I ran r2SCAN calculations in VASP 6.6.1 on 7 nitrogen vacancies to get their maximum gap near the Fermi level and outward shift of the neighbours. The table gives the results.

| crystal | crystal structure | defect | max. gap near the Fermi level (eV) | mean outward shift of neighbours (Å) |
|---|---|---|---|---|
| Sc4AlN5 | I4/m | N vacancy (next to 2 Al and 4 Sc), cell of 29 atoms | 0.5 | 0.080 |
| Si2N2O | Cmc2_1 | N vacancy, cell of 29 atoms | 1.8 | -0.075 |
| ZrSi3GeSnN8 | R3m | N vacancy (next to 3 Si and 1 Sn), cell of 27 atoms | 1.1 | 0.061 |
| Ge2SiN4 | P2_1/m | N vacancy (site 3 of 4), cell of 27 atoms | 1.0 | -0.076 |
| Si2GeN4 | Pm | N vacancy (site 2 of 8), cell of 27 atoms | 1.0 | -0.091 |
| Sc5GaN6 | Amm2 | N vacancy (site 5 of 6), cell of 23 atoms | 1.1 | 0.068 |
| Si5GeN8 | I-4 | N vacancy (next to 3 Si), cell of 27 atoms | 1.3 | -0.041 |

As far as I can tell, the maximum gap near the Fermi level and the outward shift of the neighbours vary independently in this table. In this set the outward shift of the neighbours is smallest for the N vacancy in Si2GeN4 (-0.091 Å) and largest for the N vacancy in Sc4AlN5 (0.080 Å).